# Table of density of states near the Fermi level and lattice parameter a for crystals of space group P4mm

For 11 crystals of space group P4mm, the density of states near the Fermi level and lattice parameter a were calculated with SCAN in VASP 6.6.1 and are given in the table.

| crystal | DOS within 0.2 eV of the Fermi level (states/eV per atom) | a (Å) |
|---|---|---|
| WMoSi2Ge2 | 0.1 | 3.25 |
| TaWSi2Ge2 | 0.2 | 3.28 |
| NbWSi2Ge2 | 0.2 | 3.29 |
| BaPd2AsP | 0.3 | 4.29 |
| Hf2CdAg | 0.3 | 3.15 |
| BaPd2GeP | 0.3 | 4.39 |
| InCuSn | 0.4 | 3.18 |
| TiAlCoCu | 0.6 | 2.81 |
| TiAlCoPt | 0.7 | 3.10 |
| TiAlCoAg | 0.8 | 2.85 |
| TiAlCoNi | 0.9 | 2.91 |

- Among the crystals listed, the density of states near the Fermi level is highest for TiAlCoNi at 0.9 states/eV per atom and lowest for WMoSi2Ge2 at 0.1 states/eV per atom.
- Where the lattice parameter a is larger, the density of states near the Fermi level is usually lower.
- BaPd2GeP does not follow this tendency. Compared with WMoSi2Ge2, it has the larger lattice parameter a (4.39 Å against 3.25 Å), but the higher density of states near the Fermi level (0.3 states/eV per atom against 0.1 states/eV per atom).
- For Hf2CdAg and TiAlCoPt, the lattice parameter a is almost the same (3.15 Å, 3.10 Å), whereas the density of states near the Fermi level is clearly different (0.3 states/eV per atom, 0.7 states/eV per atom).
- The mean density of states near the Fermi level is 0.8 states/eV per atom for the 4 crystals that contain aluminium and 0.3 states/eV per atom for all others in the table.